The following table gives the band gaps of 9 crystals that contain gallium. The values are results of WC calculations carried out in Quantum ESPRESSO. No relaxation was performed at this stage. The structures had already been relaxed with LDA. The mean atomic mass is fixed by the composition and is not an outcome of the calculations.

<table>
<tr><th>crystal</th><th>structure</th><th>band gap (eV)</th><th>mean atomic mass (u)</th></tr>
<tr><td>AlGa3SbAs3</td><td>Pmm2</td><td>0.457</td><td>72.83</td></tr>
<tr><td>AlGa3SbP3</td><td>Pmm2</td><td>0.704</td><td>56.35</td></tr>
<tr><td>GaS</td><td>I4/mcm</td><td>0.000</td><td>50.89</td></tr>
<tr><td>AlGa3SbN3</td><td>Pmm2</td><td>0.000</td><td>49.99</td></tr>
<tr><td>Ga3InN4</td><td>Pm-3m</td><td>0.000</td><td>47.50</td></tr>
<tr><td>Ga2Cd3SiO8</td><td>Cm</td><td>0.710</td><td>45.20</td></tr>
<tr><td>Al2GaInO6</td><td>Cm</td><td>2.649</td><td>33.45</td></tr>
<tr><td>AlGaO3</td><td>R-3</td><td>4.276</td><td>28.94</td></tr>
<tr><td>ScAl2GaO6</td><td>R3</td><td>4.651</td><td>26.46</td></tr>
</table>

Sorting the table by band gap shows the mean atomic mass decreasing for the most part. An exception is AlGa3SbP3: its band gap is larger than that of Ga3InN4 (0.704 eV against 0.000 eV), yet its mean atomic mass is higher (56.35 u against 47.50 u). The 4 crystals that contain oxygen have a mean band gap of 3.071 eV, the remainder one of 0.232 eV.